## Transverse speed of sound, longitudinal speed of sound and Poisson's ratio of crystals of space group P-43m

Below are the transverse speed of sound, longitudinal speed of sound and Poisson's ratio of 16 crystals of space group P-43m, all computed with PBE using Quantum ESPRESSO 7.5.

| crystal | transverse speed of sound (km/s) | longitudinal speed of sound (km/s) | Poisson's ratio |
|---|---|---|---|
| ZnCd3O4 | 1.9 | 4.59 | 0.3985 |
| Zn3CdSe4 | 2.1 | 4.08 | 0.3179 |
| Mg3ZnSe4 | 2.2 | 4.44 | 0.3313 |
| MgZn3Se4 | 2.3 | 4.32 | 0.3128 |
| Zn3CdO4 | 2.4 | 5.29 | 0.3770 |
| Al3InSb4 | 2.4 | 4.26 | 0.2608 |
| Hf3TiO8 | 2.4 | 5.69 | 0.3892 |
| In4AsP3 | 2.5 | 4.48 | 0.2786 |
| Si3Sn5 | 2.5 | 4.33 | 0.2453 |
| LiBF4 | 2.6 | 4.91 | 0.3122 |
| Zr4Co4Bi3Sb | 2.7 | 4.76 | 0.2719 |
| Zr4Co4BiSb3 | 3.0 | 5.24 | 0.2631 |
| Ga3InP4 | 3.2 | 5.58 | 0.2448 |
| AlIn3N4 | 3.2 | 6.02 | 0.2948 |
| Al3GaP4 | 4.2 | 7.28 | 0.2518 |
| B4PN3 | 8.9 | 13.82 | 0.1412 |

- Crystals with a higher Poisson's ratio mostly have a lower transverse speed of sound.
- One exception is AlIn3N4 compared with Si3Sn5: a higher Poisson's ratio (0.2948 against 0.2453), but a higher transverse speed of sound (3.2 km/s against 2.5 km/s).
- Crystals that contain oxygen (3 in the table) average 0.3882 in Poisson's ratio, the rest 0.2713.